Calculated degree of spin polarisation near the Fermi level, Fermi velocity and volume per atom of crystals of two elements

For 12 crystals of two elements I have computed the degree of spin polarisation near the Fermi level, Fermi velocity and volume per atom with rev-vdW-DF2, using VASP. The results are collected in the table below.

```
crystal	degree of spin polarisation (%)	mean Fermi velocity (×10⁵ m/s)	volume per atom (Å³)
FeCl2 (fluorite)	100	0.429	19.3
CrBr2 (CdI2 type)	100	1.394	25.2
FeCl2 (CdI2 type)	100	1.482	20.3
CuF (I4/mmm)	25	1.838	11.9
CuO2 (Fmmm)	71	2.332	12.6
MnCo3 (Cu3Au type)	35	2.688	10.3
CrS2 (CdI2 type)	86	2.702	16.7
FePd (CsCl type)	86	2.739	13.8
CoI2 (R-3m)	96	2.790	26.7
VTe2 (CdI2 type)	6	2.862	24.7
FePt3 (Cu3Au type)	38	3.036	14.7
CoRh (WC type)	7	3.336	12.5
```

By and large, degree of spin polarisation near the Fermi level and Fermi velocity run against each other in this table. A counterexample: CoI2 (degree of spin polarisation near the Fermi level 96 %, Fermi velocity 2.790 ×10⁵ m/s) and CuF (degree of spin polarisation near the Fermi level 25 %, Fermi velocity 1.838 ×10⁵ m/s). The degree of spin polarisation near the Fermi level of CoI2 is higher, yet its Fermi velocity is higher.